Volume per atom, density and density of states near the Fermi level of selected crystals of space group P-6 that contain germanium

The table lists the volume per atom, density and density of states near the Fermi level of 10 crystals of space group P-6 that contain germanium, calculated at the PBE level with VASP 6.6.1.

```
crystal      volume per atom (Å³)  density (g/cm³)  DOS within 0.2 eV of the Fermi level (states/eV per atom)
Ni6Si2Ge                   11.502              7.7                                                      0.318
Ni6SiGeSn                  12.879              8.2                                                      0.293
Pd6Si2Ge                   14.777              9.6                                                      0.221
Pd6SiGeSn                  15.898             10.0                                                      0.218
Co3W3Si2Ge                 13.003             12.2                                                      1.067
Ni3Pt3Si2Ge                13.291             12.4                                                      0.259
Ni3Ir3Si2Ge                12.824             12.7                                                      0.563
Pt6Si2Ge                   15.160             15.8                                                      0.207
Pt6SiGe2                   15.565             15.9                                                      0.233
Ir6Si2Ge                   14.585             16.2                                                      1.010
```

The largest volume per atom in the table, 15.898 Å³, belongs to Pd6SiGeSn, and the smallest, 11.502 Å³, to Ni6Si2Ge. A larger volume per atom is, for the most part, accompanied by a lower density of states near the Fermi level. A counterexample is given by Co3W3Si2Ge and Ni6Si2Ge. With a volume per atom of 13.003 Å³, Co3W3Si2Ge exceeds Ni6Si2Ge (11.502 Å³) in this respect, but its density of states near the Fermi level, 1.067 states/eV per atom, is higher than the 0.318 states/eV per atom found for Ni6Si2Ge. Descending one group of the periodic table, as in Ni6Si2Ge 11.502 Å³, Pd6Si2Ge 14.777 Å³, Pt6Si2Ge 15.160 Å³, the volume per atom rises monotonically. The volume per atom of Ni6SiGeSn (12.879 Å³) is close to that of Co3W3Si2Ge (13.003 Å³), whereas their density of states near the Fermi level values, 0.293 states/eV per atom and 1.067 states/eV per atom, are distinctly different.